For 13 crystals that contain titanium, the table gives the elastic constant C12, density and elastic constant C44 as we calculate them with SevenNet-0, using SevenNet.

| crystal | structure | C12 (GPa) | density (g/cm³) | C44 (GPa) |
|---|---|---|---|---|
| TiZn2Co | P4/mmm | 127.56 | 7.347 | 99 |
| TiZnCu2Se4 | I-42m | 52.49 | 5.079 | 20 |
| TiRuO4 | P-42_1m | 203.95 | 5.395 | 70 |
| TiN | rock salt | 121.99 | 5.342 | 95 |
| CaLaTiAlO6 | F-43m | 121.99 | 5.111 | 106 |
| SrTi2PbO6 | I4mm | 69.73 | 6.238 | 60 |
| TiZnO3 | R-3c | 186.01 | 5.057 | 80 |
| Ti2Co5NiW2 | P4/mmm | 226.12 | 10.706 | 73 |
| CaTiBePb2 | P4/nmm | 54.40 | 7.301 | 15 |
| Ti2TaSi2 | P4/mbm | 125.89 | 7.190 | 85 |
| TiNbPb2O6 | P4/mmm | 134.96 | 8.146 | 60 |
| Zr6TiTe2 | P-62m | 83.62 | 7.005 | 27 |
| TiO2 | Pa-3 | 155.37 | 4.566 | 89 |

Of all entries, Ti2Co5NiW2 shows the highest density (10.706 g/cm³) and TiO2 the lowest density (4.566 g/cm³). In this table, elastic constant C44 and density show no clear relation.